This section reports transverse speed of sound and volume per atom of 13 crystals that contain oxygen, computed with PBEsol in the unnamed plane-wave code.

| crystal | structure | transverse speed of sound (km/s) | volume per atom (Å³) |
|---|---|---|---|
| Lu2MgHfO6 | R3 | 2.9 | 12.3 |
| ScInO3 | R-3c | 3.2 | 12.2 |
| Ba3SrNb2Al2O12 | I4mm | 4.2 | 12.5 |
| Li2PbO2 | P2_12_12_1 | 1.8 | 13.3 |
| Ag6TeO6 | R-3 | 1.5 | 14.1 |
| GeO | rock salt | 2.4 | 13.0 |
| LiNb2O5 | Cmmm | 4.1 | 12.0 |
| LaNbO4 | P2/c | 3.1 | 13.5 |
| Bi4IBr3O4 | Pm | 1.6 | 22.3 |
| ZrTi2N2O | I4mm | 4.7 | 10.3 |
| HfGeO4 | I4_1/amd | 3.5 | 11.6 |
| NaTaO3 | R3c | 3.1 | 11.9 |
| BaTa2Al2Pb3O12 | I4mm | 3.5 | 12.3 |

Of the crystals listed, ZrTi2N2O has the highest transverse speed of sound, at 4.7 km/s, and Ag6TeO6 the lowest, at 1.5 km/s. There is a tendency for the volume per atom to be smaller in crystals whose transverse speed of sound is higher, with some exceptions. Ba3SrNb2Al2O12 and NaTaO3 do not follow this tendency. Ba3SrNb2Al2O12 has the higher transverse speed of sound (4.2 km/s against 3.1 km/s), but its volume per atom (12.5 Å³) is larger than that of NaTaO3 (11.9 Å³). For the 3 crystals in the table that contain niobium, the transverse speed of sound averages 3.8 km/s. The remaining crystals average 2.8 km/s.